For 7 crystals that contain vanadium, formation energy and mean nearest-neighbour distance were computed with PBE, using GPAW 26.7.0, and are collected below.

```json
[
  {"crystal": "VMoB4 (P-6m2)", "formation energy (eV/atom)": -0.539, "mean nearest-neighbour distance (Å)": 1.9046},
  {"crystal": "VWC (Pna2_1)", "formation energy (eV/atom)": -0.354, "mean nearest-neighbour distance (Å)": 2.0444},
  {"crystal": "TiNbVN3 (C2/c)", "formation energy (eV/atom)": -1.211, "mean nearest-neighbour distance (Å)": 2.0965},
  {"crystal": "V6GeSn (Pm-3)", "formation energy (eV/atom)": -0.190, "mean nearest-neighbour distance (Å)": 2.4196},
  {"crystal": "V3Pb (Pm-3n)", "formation energy (eV/atom)": 0.214, "mean nearest-neighbour distance (Å)": 2.5872},
  {"crystal": "VCo2Pb (Heusler)", "formation energy (eV/atom)": 0.275, "mean nearest-neighbour distance (Å)": 2.6519},
  {"crystal": "V3Te4 (P6_3/m)", "formation energy (eV/atom)": -0.300, "mean nearest-neighbour distance (Å)": 2.6700}
]
```

As a rule, though with exceptions, the mean nearest-neighbour distance is larger in crystals whose formation energy is higher. An exception is V3Pb against V3Te4. Its formation energy is higher (0.214 eV/atom against -0.300 eV/atom), yet its mean nearest-neighbour distance is smaller (2.5872 Å against 2.6700 Å). At the top of the range sits V3Te4, with a mean nearest-neighbour distance of 2.6700 Å. VMoB4 is at the bottom with 1.9046 Å.